Using LDA in GPAW, we obtained the density, band gap, formation energy and volume per atom of 9 crystals of space group P6_3mc. The table shows them.

| crystal | density (g/cm³) | band gap (eV) | formation energy (eV/atom) | volume per atom (Å³) |
|---|---|---|---|---|
| AgCSN | 3.377 | 1.98 | 0.256 | 20.4 |
| KSnAs | 4.378 | 0.40 | -0.421 | 29.4 |
| LuAuSn | 12.696 | 0.00 | -0.831 | 21.4 |
| AuCSN | 5.292 | 0.89 | 0.435 | 20.0 |
| MoTeS | 7.121 | 0.35 | -0.666 | 19.9 |
| CuCSN | 3.165 | 1.72 | 0.103 | 16.0 |
| ScAuGe | 9.812 | 0.00 | -0.844 | 17.7 |
| PtTeS | 9.780 | 0.00 | -0.085 | 20.1 |
| KSnSb | 4.562 | 0.24 | -0.357 | 33.9 |

For density, LuAuSn stands at the top with 12.696 g/cm³. CuCSN stands at the bottom with 3.165 g/cm³. Density and band gap mostly run in opposite directions. A higher density usually comes with a smaller band gap. An exception is AgCSN. Its density of 3.377 g/cm³ is higher than the 3.165 g/cm³ of CuCSN. Its band gap of 1.98 eV is larger than the 1.72 eV of CuCSN. The mean density is 3.945 g/cm³ among the 3 crystals that contain carbon and 8.058 g/cm³ among the remaining ones. Consider CuCSN 3.165 g/cm³, AgCSN 3.377 g/cm³, AuCSN 5.292 g/cm³. Here one element is replaced by the next one down its group. Each step raises the density.